## Computed gap between filled and empty levels and maximum atomic spin moment of germanium-doped crystals that contain oxygen

Calculations with r2SCAN+D3(BJ)-ATM, run in the unnamed code, gave the gap between filled and empty levels and maximum atomic spin moment of 6 germanium-doped crystals that contain oxygen, which are listed in the table.

```
crystal    crystal structure                      defect  gap between filled and empty levels (eV)  max. spin moment of an atom (μB)
CaO                rock salt  Ge-doped, cell of 54 atoms                                       0.0                              0.85
SrBi2O6                P-31m  Ge-doped, cell of 27 atoms                                       0.0                              0.15
Y2O3                    C2/m  Ge-doped, cell of 45 atoms                                       0.7                              0.75
Na3InP2O8               C2/m  Ge-doped, cell of 56 atoms                                       0.7                              0.66
Nb2O5                   C2/c  Ge-doped, cell of 28 atoms                                       0.8                              0.74
Al4Bi2O9                Pbam  Ge-doped, cell of 30 atoms                                       1.2                              0.17
```

The values did not reveal any clear link between the maximum atomic spin moment and the gap between filled and empty levels.